**Point defects in crystals that contain magnesium: gap between filled and empty levels and substitution energy from calculation**

Quantum ESPRESSO calculations at the PBE level supplied the gap between filled and empty levels and substitution energy of the 10 point defects in crystals that contain magnesium collected here.

| crystal | crystal structure | defect | gap between filled and empty levels (eV) | substitution energy (eV) |
|---|---|---|---|---|
| MgAlGaO4 | Imma | Sb-doped, cell of 28 atoms | 0.00 | 7.1 |
| Mg5ZnO6 | C2/m | N-doped, cell of 24 atoms | 0.00 | 5.5 |
| MgGe2O5 | Pc | N-doped, cell of 32 atoms | 0.94 | 4.5 |
| Mg2SiGeO6 | R3 | Bi-doped, cell of 40 atoms | 0.18 | 4.1 |
| Mg2ZnO3 | C2/c | Cu-doped, cell of 36 atoms | 0.34 | 2.1 |
| MgZnCd2Te4 | I-4 | Al-doped, cell of 32 atoms | 0.00 | 0.9 |
| MgZn3Hg2S6 | Cm | Cd-doped, cell of 24 atoms | 0.93 | 0.4 |
| MgZn3O4 | Amm2 | Mn-doped, cell of 32 atoms | 0.03 | 0.2 |
| MgSnAs2 | I-42d | Al-doped, cell of 32 atoms | 0.00 | 0.0 |
| Mg2Zn3O5 | R3m | Al-doped, cell of 30 atoms | 0.00 | −2.5 |

There is no obvious trend linking gap between filled and empty levels to substitution energy among these crystals. Compare N-doped MgGe2O5 and Cd-doped MgZn3Hg2S6: nearly equal in gap between filled and empty levels (0.94 eV and 0.93 eV), they differ clearly in substitution energy (4.5 eV and 0.4 eV).

The defects are neutral, and their energies refer to atoms exchanged with the pure elements.